## Sheets that contain selenium: energy above the bulk and ionisation energy

The table below lists the energy above the bulk and ionisation energy of 8 sheets that contain selenium, calculated with PBE+D4 in CP2K 2026.2.

| crystal | form | energy above the bulk (J/m²) | ionisation energy (eV) |
|---|---|---|---|
| Sb2Te2Se | single layer | 0.469 | 5.02 |
| BiSbTe2Se | 2 layers | 0.441 | 4.97 |
| Bi2Te2Se | 2 layers | 0.421 | 5.00 |
| Bi2TeSe2 | single layer | 0.419 | 5.55 |
| Bi4Te2Se3S | single layer | 0.379 | 5.36 |
| GaSe | 2 layers | 0.353 | 5.54 |
| Ga2TeSe | 2 layers | 0.327 | 5.31 |
| InSe | single layer | 0.309 | 6.02 |

Reading down the energy above the bulk column, the highest value is that of Sb2Te2Se, 0.469 J/m², and the lowest value is that of InSe, 0.309 J/m². Crystals with a higher energy above the bulk tend to have a lower ionisation energy. The trend does not hold for every pair. Bi2TeSe2 has the higher energy above the bulk (0.419 J/m² against 0.327 J/m²), yet its ionisation energy is higher than that of Ga2TeSe (5.55 eV against 5.31 eV). The 4 crystals that contain bismuth have a mean energy above the bulk of 0.415 J/m². The others have a mean of 0.364 J/m².